For 13 crystals of space group C2/m, the minimum direct gap and formation energy were calculated with PBE using Quantum ESPRESSO 7.5, and the results are given below. The mean atomic mass is not a calculated result but follows directly from the chemical formula.

| crystal | minimum direct gap (eV) | mean atomic mass (u) | formation energy (eV/atom) |
|---|---|---|---|
| CsLuS2O8 | 5.7 | 41.67 | -2.10 |
| Li2CO3 | 4.7 | 12.31 | -1.82 |
| Sr2TaGaO6 | 4.2 | 52.19 | -2.74 |
| Li5TaO5 | 3.9 | 26.88 | -2.35 |
| Sr2TaInO6 | 3.8 | 56.70 | -2.66 |
| NaSc2CuO4 | 2.9 | 30.06 | -2.52 |
| Li2Al3CuO6 | 2.7 | 21.20 | -2.36 |
| NaAg4Br5 | 1.2 | 85.40 | -0.64 |
| NaAu3S2 | 1.1 | 113.00 | -0.24 |
| MgBiSbSe4 | 1.1 | 95.85 | -0.59 |
| Y2Cl3 | 0.8 | 56.83 | -1.91 |
| Pb6Te3Se2S | 0.6 | 151.33 | -0.48 |
| Sb4Te3S3 | 0.3 | 96.60 | -0.15 |

At the upper end of the range of minimum direct gap lies CsLuS2O8 with 5.7 eV. At the lower end lies Sb4Te3S3 with 0.3 eV. In general, a higher mean atomic mass goes with a smaller minimum direct gap in this table, although the relation does not hold for every pair. Against this tendency, the minimum direct gap of Sr2TaGaO6 (4.2 eV) is larger than that of Li2Al3CuO6 (2.7 eV), even though the mean atomic mass of Sr2TaGaO6 (52.19 u) is higher than that of Li2Al3CuO6 (21.20 u). A further exception is found for CsLuS2O8 and Li5TaO5: the mean atomic mass of CsLuS2O8 is higher (41.67 u against 26.88 u), yet its minimum direct gap is larger (5.7 eV against 3.9 eV). A similar mean atomic mass does not imply a similar minimum direct gap, as seen for Sr2TaInO6 (56.70 u, 3.8 eV) and Y2Cl3 (56.83 u, 0.8 eV).